### Values of mean nearest-neighbour distance, ionisation energy and electron affinity in a set of sheets that contain titanium

For 13 sheets that contain titanium, the mean nearest-neighbour distance, ionisation energy and electron affinity were calculated with PBEsol using GPAW 26.7.0, and the results are collected below.

| crystal | mean nearest-neighbour distance (Å) | ionisation energy (eV) | electron affinity (eV) |
|---|---|---|---|
| TiGeO3 | 1.93 | 5.69 | 4.0 |
| TiCrCl6 | 2.35 | 5.16 | 5.1 |
| TiMnCl6 | 2.36 | 6.18 | 5.6 |
| TiCdCl6 | 2.38 | 7.76 | 5.7 |
| TiPtSe2S2 | 2.39 | 5.30 | 5.1 |
| TiS2 | 2.40 | 6.76 | 6.1 |
| Ti2SeS3 | 2.42 | 6.23 | 5.9 |
| ZrTi2S6 | 2.42 | 5.90 | 5.7 |
| Zr2TiSnS8 | 2.49 | 6.33 | 5.7 |
| Zr3TiSe4S4 | 2.52 | 5.59 | 5.4 |
| TiPbI3Cl3 | 2.58 | 6.38 | 5.1 |
| ZrTiSnSe6 | 2.59 | 5.57 | 5.4 |
| ZrTiSn2Se8 | 2.60 | 5.85 | 5.5 |

Values of ionisation energy range from 5.16 eV for TiCrCl6 to 7.76 eV for TiCdCl6. In most cases, the higher the ionisation energy, the larger the electron affinity. Exceptions exist. One is TiPbI3Cl3, whose ionisation energy of 6.38 eV is higher than the 5.90 eV of ZrTi2S6, while its electron affinity of 5.1 eV is smaller than the 5.7 eV of ZrTi2S6.